## Crystals of space group P3m1 that contain tin and their computed formation energy, density and maximum zone-centre phonon frequency without LO shift

Calculations with PET-MAD-S 1.6 in UPET supply the formation energy, density and maximum zone-centre phonon frequency without LO shift of 15 crystals of space group P3m1 that contain tin, and the table collects the results. Mean atomic mass is included for comparison, but it comes from the formula and not from the calculations.

```
crystal     formation energy (eV/atom)  mean atomic mass (u)  density (g/cm³)  max. phonon at Γ, no LO shift (cm⁻¹)
Si3Sn4C9                         0.908                  41.7              5.4                                  1153
Ti4Ge2SnC3                       0.031                  49.1              4.9                                   716
Al5GeSn2                         0.206                  55.6              4.1                                   348
Ge4SnC                           0.543                  70.2              5.5                                   623
Ge11Sn                           0.041                  76.5              5.3                                   284
Ga5GeSn2                         0.117                  82.3              5.7                                   271
HfSiSnC                          0.625                  84.3              7.4                                   843
SiGeSn2                          0.104                  84.5              5.0                                   336
Ta2GeSnC2                        0.296                  96.2              9.4                                   697
InAg2Sn                          0.115                 112.3              8.6                                   152
SiSn2Pb                          0.222                 118.2              6.0                                   312
SnPb2TeS2                       -0.537                 120.8              7.0                                   217
CuAuPdSn2                       -0.165                 120.9             10.6                                   195
Si3Sn4Pb9                        0.257                 151.5              7.1                                   407
InAuPtSn                        -0.424                 156.4             12.1                                   168
```

If we order the crystals by formation energy, we see that those with a higher formation energy mostly also have a higher maximum zone-centre phonon frequency without LO shift, though not in every case. A counterexample is provided by SiSn2Pb, whose formation energy of 0.222 eV/atom is higher than the 0.031 eV/atom of Ti4Ge2SnC3, while its maximum zone-centre phonon frequency without LO shift (312 cm⁻¹) is nevertheless lower than the 716 cm⁻¹ of Ti4Ge2SnC3. Averaged over the 5 crystals that contain carbon, the formation energy comes to 0.481 eV/atom. The remaining crystals give a mean of -0.006 eV/atom. The two ends of the table in formation energy are Si3Sn4C9, with 0.908 eV/atom, and SnPb2TeS2, with -0.537 eV/atom, the former having the highest formation energy and the latter the lowest formation energy.

It should be kept in mind that such calculations say nothing about whether every one of these crystals can be made. Some of them are known only on paper.